# Computed maximum gap near the Fermi level and change in volume per atom for point defects in crystals that contain selenium

The table lists maximum gap near the Fermi level and change in volume per atom for 8 point defects in crystals that contain selenium, all computed with r2SCAN in the unnamed plane-wave code.

| crystal | crystal structure | defect | max. gap near the Fermi level (eV) | change in volume (%) |
|---|---|---|---|---|
| Ga2CuAgTe2Se2 | C2 | 10% Zn | 0.59 | -0.285 |
| BaAl2Se2S2 | Cccm | 6.25% As | 2.54 | 0.081 |
| Cd5Hg2Te6Se | Imm2 | Sb-doped, cell of 28 atoms | 0.34 | -0.270 |
| PtSn3SeS7 | R3m | As-doped, cell of 48 atoms | 0.41 | 0.512 |
| GaCuSe2 | I-42d | Ir-doped, cell of 32 atoms | 0.29 | -0.461 |
| Pb3SeS2 | P-1 | P-doped, cell of 36 atoms | 0.57 | -0.838 |
| InAgSe2 | I-42d | Mg-doped, cell of 32 atoms | 0.43 | 0.842 |
| Ga2Se3 | Cc | Hg-doped, cell of 50 atoms | 1.40 | 0.631 |

Here the maximum gap near the Fermi level and the change in volume per atom look unrelated. The change in volume per atom ranges from -0.838 % for P-doped Pb3SeS2 to 0.842 % for Mg-doped InAgSe2.